For 20 crystals that contain tin, the table gives the effective hole mass, mean nearest-neighbour distance and minimum direct gap as obtained from PBE+D3(BJ) calculations carried out with CP2K.

| crystal | structure | hole mass (mₑ) | mean nearest-neighbour distance (Å) | minimum direct gap (eV) |
|---|---|---|---|---|
| SnSiO4 | P2 | 6.47 | 1.7281 | 2.1 |
| MgCdSn2O6 | R3 | 2.23 | 2.0879 | 1.6 |
| MgZnSn2O6 | R3 | 2.15 | 2.0531 | 1.8 |
| Si3Ge2SnN8 | Pm | 1.87 | 1.7808 | 2.7 |
| SiSn3O8 | Cmmm | 1.73 | 1.9241 | 0.7 |
| SiGeSn2O8 | Cmm2 | 1.65 | 1.8865 | 1.0 |
| Mg2SnBr6 | C2/m | 0.87 | 2.7368 | 2.8 |
| SrSnS3 | Pnma | 0.84 | 2.6548 | 1.0 |
| GeSnS4 | P2/m | 0.76 | 2.4716 | 0.9 |
| SnPbI4 | P2/m | 0.75 | 3.2221 | 2.0 |
| Ag2SnPbSe4 | I-4 | 0.71 | 2.6536 | 1.0 |
| GeSn3S8 | P2/m | 0.65 | 2.5303 | 0.9 |
| SnSeS | C2/m | 0.64 | 2.6597 | 0.8 |
| SnTeO4 | Cmmm | 0.63 | 2.1233 | 1.6 |
| Si4SnC5 | P3m1 | 0.61 | 1.8982 | 2.7 |
| MgSnO2 | Imma | 0.59 | 2.0775 | 1.9 |
| Sn3SeS5 | P3m1 | 0.47 | 2.6223 | 1.1 |
| K2SnPbO3 | C2 | 0.24 | 2.3193 | 1.1 |
| Mg2SnS3 | Immm | 0.23 | 2.6213 | 1.2 |
| Mg2SnSe3 | Immm | 0.21 | 2.7574 | 1.1 |

- For these crystals, the minimum direct gap and the mean nearest-neighbour distance appear to be unrelated.
- The mean minimum direct gap is 1.0 eV for the 6 crystals that contain sulfur and 1.7 eV for all other crystals in the table.
- The minimum direct gap ranges from 0.7 eV for SiSn3O8 to 2.8 eV for Mg2SnBr6.